For 11 crystals that contain chlorine, the density, Grüneisen parameter and heat capacity at 300 K given here were computed at the PBEsol level using VASP 6.6.1.

| crystal | density (g/cm³) | Grüneisen parameter at 300 K | isobaric heat capacity at 300 K (J/(K·mol of atoms)) |
|---|---|---|---|
| RbKCl2 (P4/mmm) | 2.5 | 1.639 | 25.79 |
| Ag4BrCl3 (Pm-3m) | 6.1 | 2.464 | 25.98 |
| K4ICl3 (Pm-3m) | 2.4 | 1.888 | 26.41 |
| CaCl2 (fluorite) | 2.5 | 2.090 | 24.92 |
| BaICl (P4/nmm) | 4.9 | 1.944 | 25.49 |
| CsRb2Cl3 (P-3m1) | 3.7 | 2.292 | 27.15 |
| NaAg3Cl4 (Pm-3m) | 5.0 | 2.312 | 25.77 |
| RbK3Cl4 (Pm-3m) | 2.3 | 1.619 | 25.70 |
| Cs3RbCl4 (Pm-3m) | 3.3 | 1.687 | 26.01 |
| Cs2LiBiCl6 (Fm-3m) | 4.0 | 2.095 | 26.08 |
| Rb3KCl4 (Pm-3m) | 2.7 | 1.652 | 25.86 |

The largest Grüneisen parameter in the table belongs to Ag4BrCl3 (2.464), and the smallest to RbK3Cl4 (1.619). Crystals with a larger Grüneisen parameter tend to have a higher density as well, although the trend is not without exceptions.

The trend does not hold for CaCl2 and Cs3RbCl4. Although the Grüneisen parameter of CaCl2 is larger (2.090 compared with 1.687), its density of 2.5 g/cm³ is lower than the 3.3 g/cm³ of Cs3RbCl4. The 4 crystals that contain potassium have a mean Grüneisen parameter of 1.700, compared with 2.126 for the others.